The following table reports calculated band gap and volume per atom for 7 crystals of the NiAs type. The calculations were made with PBE, and VASP 6.6.1 was used throughout.

| crystal | band gap (eV) | volume per atom (Å³) |
|---|---|---|
| KI | 3.72 | 46.89 |
| KBr | 4.24 | 37.89 |
| KCl | 4.98 | 32.57 |
| PbO | 0.18 | 17.88 |
| WSe | 0.00 | 16.56 |
| GdN | 0.00 | 15.27 |
| PtH | 0.00 | 9.23 |

Down one group of the periodic table, with all other elements unchanged, the band gap falls steadily: KCl 4.98 eV, KBr 4.24 eV, KI 3.72 eV. A tendency is apparent: the band gap is mostly larger in those crystals where the volume per atom is larger. An exception is found in KI and KCl. The volume per atom of KI is larger (46.89 Å³ against 32.57 Å³), but its band gap, at 3.72 eV, is smaller than that of KCl, at 4.98 eV. Taking separately the 3 crystals that contain potassium, one obtains a mean band gap of 4.31 eV. The remaining crystals give 0.04 eV.